We calculate the Poisson's ratio, Debye temperature and mean nearest-neighbour distance of 12 crystals that contain aluminium. We use r2SCAN and run the calculations in the unnamed code. The table below shows the results. The column of mean atomic mass needs no calculation. The formula determines it.

| crystal | structure | mean atomic mass (u) | Poisson's ratio | elastic Debye temperature (K) | mean nearest-neighbour distance (Å) |
|---|---|---|---|---|---|
| AlGaIn2Se6 | P-6m2 | 80.02 | 0.3402 | 241 | 2.5799 |
| TiAlAg | P3m1 | 60.91 | 0.3188 | 354 | 2.8231 |
| Al2GaCd3Bi3Te3 | Cm | 122.55 | 0.2969 | 185 | 2.7341 |
| Al2GaIn3N6 | P31m | 46.02 | 0.2943 | 518 | 1.9584 |
| ZnAlSeN | R3m | 46.34 | 0.2831 | 454 | 2.0869 |
| AlInP2 | I-42d | 50.94 | 0.2727 | 396 | 2.4186 |
| AlIn2Sb3 | C222_1 | 103.65 | 0.2714 | 229 | 2.7326 |
| Al4CoRu3 | Im-3m | 58.76 | 0.2662 | 558 | 2.5556 |
| Sc2AlRu | P4/mmm | 54.49 | 0.2635 | 454 | 2.8422 |
| TiAl3 | Pmm2 | 32.20 | 0.2371 | 596 | 2.7769 |
| AlB2SbAsP | Cm | 46.04 | 0.2013 | 528 | 2.1506 |
| V2ZnAl5 | Cmmm | 37.77 | 0.1886 | 658 | 2.6377 |

At the top of the Poisson's ratio scale stands AlGaIn2Se6, with 0.3402. At the bottom stands V2ZnAl5, with 0.1886. Crystals with a higher Poisson's ratio mostly have a lower Debye temperature. An exception is Al2GaIn3N6 against AlIn2Sb3: Al2GaIn3N6 has the higher Poisson's ratio of the two (0.2943 against 0.2714), yet its Debye temperature of 518 K is higher than that of AlIn2Sb3 (229 K). AlIn2Sb3 and Al4CoRu3 match closely in Poisson's ratio, at 0.2714 and 0.2662. In Debye temperature they differ clearly, with 229 K and 558 K. The 3 crystals that contain gallium have a mean Poisson's ratio of 0.3105. The others have a mean of 0.2559. We cannot tell from these calculations whether all the crystals can be made. Some of them are so far only on paper.